## Exercise: comparing volume per atom and density across crystals that contain titanium

The values in the table are not measured but calculated: volume per atom and density for 10 crystals that contain titanium, obtained with LDA in VASP. The mean atomic mass is taken from the formula, not computed in the calculations.

| crystal | mean atomic mass (u) | volume per atom (Å³) | density (g/cm³) |
|---|---|---|---|
| TiOs (CsCl type) | 119.0 | 14.111 | 14.0 |
| TiW (Cmmm) | 115.9 | 15.274 | 12.6 |
| TiSb2 (I4/mcm) | 97.1 | 20.570 | 7.8 |
| HfTiSi2 (Pmc2_1) | 70.6 | 15.343 | 7.6 |
| Sr2TiPbO6 (Fm-3m) | 52.6 | 13.164 | 6.6 |
| Ti4TaAl9Mo2 (Pmmm) | 50.4 | 15.133 | 5.5 |
| TiPdRuSi6 (P3m1) | 47.1 | 15.253 | 5.1 |
| Sr2TiSnO6 (P4/mmm) | 43.8 | 12.290 | 5.9 |
| TiNbCN (I-4m2) | 41.7 | 10.068 | 6.9 |
| Ti3Nb2N5 (R-3m) | 39.9 | 9.606 | 6.9 |

- On the whole, a higher mean atomic mass goes with a higher density in this table.
- Check Ti4TaAl9Mo2 and Ti3Nb2N5 for yourself. Ti4TaAl9Mo2 has the higher mean atomic mass (50.4 u, against 39.9 u for Ti3Nb2N5), yet its density (5.5 g/cm³) is lower than that of Ti3Nb2N5 (6.9 g/cm³).
- Why is Ti4TaAl9Mo2 less dense than Ti3Nb2N5 when its atoms are heavier? Its atoms take up more room, 15.133 Å³ against 9.606 Å³ per atom, and that accounts for the difference.
- Looking down the density column, the largest value belongs to TiOs (14.0 g/cm³) and the smallest to TiPdRuSi6 (5.1 g/cm³).